For 9 point defects in crystals that contain germanium, we calculated the substitution energy, change in volume per atom and distance to the site's neighbours with MACE-MPA-0, using MACE. The results are collected in the table that follows.

| crystal | crystal structure | defect | substitution energy (eV) | change in volume (%) | mean distance to neighbours (Å) |
|---|---|---|---|---|---|
| SiGe2SnO8 | Cmm2 | Bi-doped, cell of 24 atoms | 3.326 | 7.6 | 2.166 |
| Si3Ge3N8 | Pm | Se-doped, cell of 28 atoms | 3.513 | 3.1 | 2.313 |
| ScGaSiGeO7 | P1 | Sn-doped, cell of 44 atoms | 0.609 | 2.4 | 2.011 |
| Ge3N4 | P6_3/m | Se-doped, cell of 42 atoms | 4.876 | 0.9 | 1.895 |
| Si3GeC | Cm | B-doped, cell of 30 atoms | −0.443 | 0.9 | 2.022 |
| SiGe3 | P-4m2 | As-doped, cell of 32 atoms | 0.046 | 0.4 | 2.514 |
| Ga4GeSb2Se | I-42m | Sn-doped, cell of 40 atoms | 0.520 | 0.0 | 2.651 |
| Si7Ge5N16 | P1 | Al-doped, cell of 28 atoms | −1.959 | −0.4 | 1.867 |
| Si2GeSn3N8 | Pm | Nb-doped, cell of 28 atoms | −1.813 | −0.6 | 1.992 |

The largest change in volume per atom belongs to Bi-doped SiGe2SnO8 (7.6 %), while Nb-doped Si2GeSn3N8 has the smallest (−0.6 %). The substitution energy and the change in volume per atom are broadly linked, in that crystals with a higher substitution energy mostly show a larger change in volume per atom. The tendency does not hold everywhere. Compared with Bi-doped SiGe2SnO8, Se-doped Ge3N4 has a higher substitution energy (4.876 eV against 3.326 eV) but a smaller change in volume per atom (0.9 % against 7.6 %). Each defect here is neutral, and its energy is defined with respect to the pure elements, with which atoms are exchanged.